### A survey of crystals of space group I-42d by calculated density and volume per atom

The table below collects the calculated density and volume per atom of 13 crystals of space group I-42d, obtained with LDA in VASP.

| crystal | density (g/cm³) | volume per atom (Å³) |
|---|---|---|
| AuBS2 | 7.4 | 15.309 |
| CuSbN2 | 6.9 | 12.859 |
| HfSi2N4 | 6.8 | 10.104 |
| CdPbAs2 | 6.7 | 28.874 |
| Si2PbN4 | 6.5 | 11.649 |
| CuAsN2 | 6.4 | 10.811 |
| CuBSe2 | 5.9 | 16.211 |
| ZnSnSb2 | 5.9 | 30.236 |
| GaCuSe2 | 5.8 | 20.900 |
| AlAgSe2 | 5.2 | 23.420 |
| AlCuSe2 | 5.0 | 20.806 |
| ZrSi2N4 | 4.7 | 10.248 |
| TiSi2N4 | 3.7 | 10.256 |

At the top of the range in volume per atom stands ZnSnSb2 with 30.236 Å³, while HfSi2N4, with 10.104 Å³, sits at the bottom. Here the volume per atom and the density appear to vary independently of each other. The relation used here is simple: density is the mean atomic mass divided by the volume per atom, converted from u per Å³ to g/cm³ by a factor of 1.6605.